### Crystals of space group P-3m1: elastic constant C12, shear modulus, elastic constant C13 and minimum direct gap

We calculated elastic constant C12, shear modulus, elastic constant C13 and minimum direct gap for 7 crystals of space group P-3m1. The method was WC. The program was SIESTA. The results are listed below.

| crystal | C12 (GPa) | shear modulus (GPa) | C13 (GPa) | minimum direct gap (eV) |
|---|---|---|---|---|
| CsLi3S2 | 8.2 | 4.3 | 6.27 | 2.9 |
| Pb3Te2S | 25.6 | 28.5 | 39.61 | 0.6 |
| CaMg2N2 | 60.7 | 75.2 | 51.36 | 2.0 |
| Mg3SO2 | 72.3 | 78.6 | 53.40 | 0.2 |
| YIn2N3 | 105.6 | 97.5 | 94.86 | 0.9 |
| ScInCu2O4 | 75.2 | 34.9 | 107.14 | 1.0 |
| Sr3ZrTi2O9 | 105.1 | 109.6 | 111.20 | 2.4 |

The minimum direct gap ranges from 0.2 eV for Mg3SO2 to 2.9 eV for CsLi3S2. Knowing the minimum direct gap of a crystal here says little about its elastic constant C12.